The table lists the surface energy and mean nearest-neighbour distance of 7 films with (110) faces, calculated with PET-OMat-S in UPET.

```
crystal        crystal structure   film  surface energy (J/m²)  mean nearest-neighbour distance (Å)
HfPd2(110)                I4/mmm  7.3 Å                    1.4                                2.740
TiTaSi4(110)                F222  6.3 Å                    2.3                                2.456
CoPd(110)                   Pmmm  6.4 Å                    1.5                                2.504
TiVMnCo(110)                P4mm  6.2 Å                    2.3                                2.425
Al2CuRu(110)              P4/mmm  4.3 Å                    1.7                                2.560
NiCuAgSn(110)              F-43m  8.7 Å                    0.8                                2.631
Fe2Co(110)                  Cmme  5.8 Å                    2.6                                2.379
```

In most cases the surface energy is lower where the mean nearest-neighbour distance is larger. Compared with NiCuAgSn(110), HfPd2(110) has a larger mean nearest-neighbour distance (2.740 Å against 2.631 Å), while its surface energy is higher (1.4 J/m² against 0.8 J/m²). The surface energy of Fe2Co(110), 2.6 J/m², is the maximum of the set. The minimum, 0.8 J/m², belongs to NiCuAgSn(110).